The table lists 12 point defects in crystals that contain germanium. For each crystal it gives the defect formation energy and density of states near the Fermi level. All values were calculated with PBE in GPAW.

| crystal | crystal structure | defect | defect formation energy (eV) | DOS within 0.4 eV of the Fermi level (states/eV per atom) |
|---|---|---|---|---|
| W4Si7Ge | Amm2 | Si vacancy (site 1 of 5), cell of 23 atoms | 2.29 | 0.335 |
| Ge2Sn | P3m1 | Sn vacancy (site 2 of 2), cell of 23 atoms | 2.44 | 0.286 |
| Si5GeC2 | Pmm2 | C vacancy (site 2 of 2), cell of 31 atoms | 1.42 | 0.165 |
| SiGe2Sn | R3m | Ge-on-Si antisite, cell of 28 atoms | -0.17 | 0.081 |
| Si3Ge5Sn2 | R3m | Si-on-Sn antisite (next to 4 Ge), cell of 30 atoms | -0.22 | 0.072 |
| Ge7Sn | Pmm2 | Sn vacancy, cell of 31 atoms | 2.18 | 0.232 |
| WMoSi2Ge2 | Cm | Ge-on-Si antisite (next to 5 Ge, 2 Mo and 3 W), cell of 36 atoms | 0.53 | 0.200 |
| Si3GeSn2 | Imm2 | Sn vacancy (next to 2 Si and 2 Sn), cell of 29 atoms | 0.88 | 0.157 |
| WMoSi3Ge | P4mm | Ge-on-Mo antisite, cell of 24 atoms | 5.11 | 0.309 |
| TiTa2Si4Ge2 | C2 | Ti-on-Si antisite (next to 5 Si, 2 Ta and 3 Ti), cell of 27 atoms | 1.04 | 0.364 |
| Pd6Si2Ge | P3 | Si vacancy (site 1 of 2), cell of 26 atoms | 2.58 | 0.358 |
| GeSn | Fmmm | C interstitial, +3% biaxial strain in the (001) plane, cell of 37 atoms | 2.13 | 0.434 |

Crystals with a higher defect formation energy mostly have a higher density of states near the Fermi level as well. This is a tendency, not a strict rule. Compare the Sn vacancy in Ge2Sn with the Ti-on-Si antisite in TiTa2Si4Ge2. The defect formation energy is higher for the Sn vacancy in Ge2Sn, at 2.44 eV against 1.04 eV. The density of states near the Fermi level of the Sn vacancy in Ge2Sn, 0.286 states/eV per atom, is nevertheless lower than that of the Ti-on-Si antisite in TiTa2Si4Ge2, 0.364 states/eV per atom. The highest density of states near the Fermi level belongs to the C interstitial in GeSn, with 0.434 states/eV per atom. The lowest belongs to the Si-on-Sn antisite in Si3Ge5Sn2, with 0.072 states/eV per atom. The defect energies use the pure elements as the source and sink of atoms. The defects are neutral.